Calculations with PBE in CP2K provided the band gaps of 6 crystals of space group I4/mmm that contain chlorine, which are summarized in the table below. The geometries were taken from an earlier relaxation with r2SCAN. Unlike the other columns, the mean atomic mass is taken from the formula and not from the calculations. As is usual for PBE, the calculated band gaps are likely smaller than measured ones.

| crystal | mean atomic mass (u) | band gap (eV) |
|---|---|---|
| Pb4CCl4 | 109.2 | 0.0 |
| Cd4CCl4 | 67.1 | 0.5 |
| ScAg3Cl4F2 | 54.8 | 2.7 |
| K3ScCl4F2 | 34.2 | 4.3 |
| Na3ScCl4F2 | 29.4 | 4.2 |
| Li3ScCl4F2 | 24.6 | 4.1 |

The largest band gap in the table belongs to K3ScCl4F2, at 4.3 eV, and the smallest to Pb4CCl4, at 0.0 eV. When the crystals are compared pairwise, the one with the larger band gap mostly has the lower mean atomic mass. Not every pair follows the rule. For K3ScCl4F2 the band gap is 4.3 eV and for Li3ScCl4F2 it is 4.1 eV, yet the mean atomic mass of K3ScCl4F2 (34.2 u) is higher than that of Li3ScCl4F2 (24.6 u). The series Li3ScCl4F2 4.1 eV, Na3ScCl4F2 4.2 eV, K3ScCl4F2 4.3 eV replaces one element by the next one down the same group, and the band gap increases with every step.